Table of estimated Vickers hardness and elastic constant C11: crystals that contain aluminium

For 13 crystals that contain aluminium, the estimated Vickers hardness and elastic constant C11 given here were computed at the PBE level using VASP. Calculations of this type leave open whether all of these crystals can be made, and a number of them exist only on paper.

| crystal | estimated Vickers hardness (GPa) | C11 (GPa) |
|---|---|---|
| AlGaIn2Sb4 (R3m) | 3 | 74.17 |
| GaAlP2 (R3m) | 7 | 155.10 |
| GaAl3N4 (P-43m) | 17 | 275.32 |
| Al3SbAsP (P3m1) | 6 | 118.02 |
| Al3AsPN (P3m1) | 6 | 130.13 |
| Al4AsP3 (P-4m2) | 7 | 148.16 |
| Al2GaSbAs2 (I-4m2) | 5 | 111.02 |
| InAlSb2 (P3m1) | 3 | 75.63 |
| AlGaB2N4 (P3m1) | 20 | 385.67 |
| Ga3AlAs4 (P-4m2) | 6 | 124.65 |
| Al4P3N (P-43m) | 9 | 151.20 |
| Al2GaB2N5 (R3m) | 15 | 336.78 |
| AlIn2As3 (I-4m2) | 4 | 99.94 |

In general, the estimated Vickers hardness rises with the elastic constant C11, though not in every case. One departure concerns GaAlP2 and Al4P3N. The elastic constant C11 is 155.10 GPa for GaAlP2 and 151.20 GPa for Al4P3N, while the estimated Vickers hardness is 7 GPa and 9 GPa respectively, so the estimated Vickers hardness of GaAlP2 is lower despite the higher elastic constant C11. Splitting the table by whether the crystals contain nitrogen gives mean elastic constants C11 of 255.82 GPa for those 5 and 113.34 GPa for the rest. The elastic constant C11 is highest for AlGaB2N4 and lowest for AlGaIn2Sb4, with values of 385.67 GPa and 74.17 GPa respectively.